**Calculated minimum direct gaps of crystals that contain arsenic**

For 15 crystals that contain arsenic we compute the minimum direct gaps with HSE06@PBE in GPAW. The table gives the values. A relaxation with PBEsol precedes these calculations and fixes the structures. We take the mean atomic mass directly from the formula, not from the calculations.

```
crystal,structure,minimum direct gap (eV),mean atomic mass (u)
GaAl3As4,P-43m,2.01,56.3
Ba2AsCl,R-3m,1.71,96.3
Al8AsP7,R3,1.61,31.7
Al5As4P,Cm,2.62,46.6
Ga4As3P,Pm,1.50,66.8
Al2GaInSbAs3,Amm2,1.12,73.1
B3BiSbAs,P3m1,1.12,73.0
SbAsTe2S,Cm,0.60,96.8
Ga5As3P2,Cm,1.81,63.5
InAgAsCl,I2_12_12_1,1.22,83.3
BaAlAsO3F2,P-62c,3.73,40.7
KSnAs,P6_3mc,0.84,77.6
Ga5InAs4P2,R3,1.20,68.8
B2SbAs,R3m,2.14,54.6
AlIn5As3P3,P3m1,1.04,76.6
```

Sorting by mean atomic mass, we find that the minimum direct gap mostly falls as the mean atomic mass rises. Ba2AsCl departs from this tendency. Its mean atomic mass is higher than that of B3BiSbAs (96.3 u against 73.0 u), but its minimum direct gap is larger (1.71 eV against 1.12 eV).